The table below lists the elastic constant C11 and estimated Vickers hardness of 11 crystals that contain phosphorus. All values were calculated with PBE+D4 in CP2K.

```
crystal            C11 (GPa)  estimated Vickers hardness (GPa)
BP (wurtzite)         425.64                              26.0
GaBP2 (R3m)           210.70                              12.6
AlP (wurtzite)        157.20                               7.1
Al3AsP2 (I-4m2)       154.12                               7.0
Al2AsP (R3m)          148.80                               6.8
Al2SbP (P-4m2)        127.06                               5.7
InP (zinc blende)      91.96                               4.7
InP (wurtzite)        109.41                               4.7
In3AsP2 (I-4m2)       107.03                               4.4
In4SbAsP2 (P-4m2)      92.31                               3.8
In3SbP2 (P3m1)         90.87                               3.7
```

The elastic constant C11 and the estimated Vickers hardness mostly move in the same direction. A crystal with a higher elastic constant C11 usually also has a higher estimated Vickers hardness. Compare In3AsP2 and InP (zinc blende): the elastic constant C11 is higher for In3AsP2 (107.03 GPa as opposed to 91.96 GPa), yet the estimated Vickers hardness of In3AsP2 is lower, at 4.4 GPa against 4.7 GPa.